Here we look at 11 crystals of three elements. For each one, the table gives the Young's modulus, longitudinal speed of sound and elastic constant C12 as calculated with PBEsol using VASP.

| crystal | structure | Young's modulus (GPa) | longitudinal speed of sound (km/s) | C12 (GPa) |
|---|---|---|---|---|
| K2SnBr6 | Fm-3m | 16.9 | 2.4 | 11 |
| RbClF2 | R-3m | 26.6 | 3.2 | 14 |
| CdSn2Cl6 | P-31m | 25.4 | 3.7 | 36 |
| Mg3ZnSe4 | Pm-3m | 105.9 | 5.1 | 39 |
| MgSiAs2 | P3m1 | 30.7 | 4.4 | 54 |
| YClO | P4/nmm | 102.0 | 5.4 | 56 |
| Lu2CdS4 | spinel | 66.2 | 4.2 | 63 |
| HfNbB2 | R-3m | 313.4 | 6.3 | 121 |
| SiSn2N4 | spinel | 357.3 | 7.8 | 139 |
| PtIrSi | half-Heusler | 262.6 | 5.0 | 149 |
| NbFeP | half-Heusler | 292.4 | 7.3 | 153 |

Among these crystals, SiSn2N4 has the highest Young's modulus (357.3 GPa). The lowest value, 16.9 GPa, is found for K2SnBr6. Next, compare Young's modulus and longitudinal speed of sound. In this table, a higher Young's modulus usually goes along with a higher longitudinal speed of sound. Exceptions do occur, such as PtIrSi compared with YClO. With 262.6 GPa against 102.0 GPa, PtIrSi has the higher Young's modulus, but its longitudinal speed of sound (5.0 km/s) is lower than that of YClO (5.4 km/s).